## Films with (010) faces: net spin moment per atom, work function and surface energy from calculations

What you see in the table are the net spin moment per atom, work function and surface energy of 9 films with (010) faces, calculated with PBEsol using VASP 6.6.1.

| crystal | crystal structure | film | net moment per atom (μB) | work function (eV) | surface energy (J/m²) |
|---|---|---|---|---|---|
| Fe5Ni(010) | Cmmm | 5.9 Å | 2.271 | 5.0 | 2.71 |
| TaVO4(010) | Cmmm | 13.3 Å | 0.333 | 4.7 | 0.60 |
| RbCuBr3(010) | Pbcn | 18.3 Å | 0.135 | 4.9 | 0.10 |
| Ca3MnO4(010) | C2/m | 5.0 Å | 0.550 | 2.3 | 1.39 |
| FeCo(010) | Cmme | 4.0 Å | 2.238 | 5.0 | 2.57 |
| MnFeP2(010) | Pmn2_1 | 5.2 Å | 0.845 | 4.9 | 2.84 |
| VO2(010) | Pnma | 7.6 Å | 0.333 | 4.7 | 0.54 |
| Mn2CoNiP2(010) | P2_1/m | 5.1 Å | 1.016 | 4.7 | 2.30 |
| NiCu2Pt(010) | Cm | 5.3 Å | 0.170 | 4.8 | 2.18 |

The net spin moment per atom and the surface energy mostly go up together here. Where the net spin moment per atom is larger, the surface energy is usually higher too. Not every pair fits. For FeCo(010) the net spin moment per atom is 2.238 μB and for MnFeP2(010) it is 0.845 μB, so FeCo(010) is ahead there. Its surface energy, however, is lower: 2.57 J/m² for FeCo(010), 2.84 J/m² for MnFeP2(010).